Density and bulk modulus for crystals that contain sulfur

Listed below are 18 crystals that contain sulfur. For each, the density and bulk modulus were calculated with SevenNet-l3i5+D3(BJ), using SevenNet 0.13.0.

| crystal | density (g/cm³) | bulk modulus (GPa) |
|---|---|---|
| WMo3S8 (Pm) | 5.82 | 67 |
| CdS (P6_3mc) | 4.75 | 58 |
| ZrHf2S6 (C2/m) | 5.42 | 45 |
| WS2 (R3m) | 7.93 | 64 |
| HfS2 (CdI2 type) | 6.20 | 46 |
| Al4Te2SeS (P3m1) | 3.55 | 26 |
| WMoSe2S2 (P-6m2) | 7.50 | 58 |
| ZnS (P6_3mc) | 4.15 | 76 |
| HS (P4_12_12) | 1.80 | 14 |
| HfS2 (Pa-3) | 6.70 | 106 |
| ZrHfSn2Se2S6 (P3m1) | 5.17 | 36 |
| WS2 (P6_3/mmc) | 7.84 | 57 |
| AlGaAg2S4 (Aem2) | 4.28 | 67 |
| MoS2 (R3m) | 5.11 | 67 |
| ZnS (wurtzite) | 4.15 | 75 |
| MoS2 (P6_3/mmc) | 5.08 | 64 |
| GaInS3 (R32) | 4.60 | 85 |
| ZnHgSeS (R3m) | 6.48 | 56 |

HfS2 (Pa-3) has the highest bulk modulus, with 106 GPa. HS has the lowest, with 14 GPa. No clear link between the density and the bulk modulus appears in these data. For the 4 crystals that contain selenium, the bulk modulus averages 44 GPa. For all others it averages 64 GPa.